Table entries give the elastic constant C11, Debye temperature, Young's modulus and formation energy for 10 crystals of space group P3m1. These values come from MACE-MPA-0 calculations carried out in MACE 0.3.16.

| crystal | C11 (GPa) | elastic Debye temperature (K) | Young's modulus (GPa) | formation energy (eV/atom) |
|---|---|---|---|---|
| Mg2Cd2TeS3 | 62.0 | 216.57 | 39 | -0.942 |
| TiWN | 300.9 | 281.60 | 116 | -0.810 |
| Zn4TeSe2S | 83.9 | 246.28 | 60 | -0.652 |
| BaInAuAs2 | 84.9 | 177.16 | 48 | -0.585 |
| Zn3Te2Se | 81.6 | 220.04 | 55 | -0.549 |
| WMo7N8 | 554.7 | 679.93 | 501 | -0.362 |
| HfW2Mo3C6 | 587.7 | 536.43 | 390 | -0.111 |
| TaNbMo | 313.4 | 281.62 | 154 | -0.078 |
| CoRhRu | 504.0 | 508.64 | 368 | 0.129 |
| Al2GaB3Sb6 | 90.8 | 264.95 | 71 | 0.252 |

The elastic constant C11 ranges from 62.0 GPa for Mg2Cd2TeS3 to 587.7 GPa for HfW2Mo3C6. The table shows a tendency for the Young's modulus to grow as the elastic constant C11 grows. The tendency does not hold for BaInAuAs2 and Zn4TeSe2S. Of the two, BaInAuAs2 has the higher elastic constant C11, at 84.9 GPa compared with 83.9 GPa. Its Young's modulus, however, is lower: 48 GPa compared with 60 GPa. The mean elastic constant C11 is 485.3 GPa for the 3 crystals that contain molybdenum. It is 172.6 GPa for all other crystals in the table.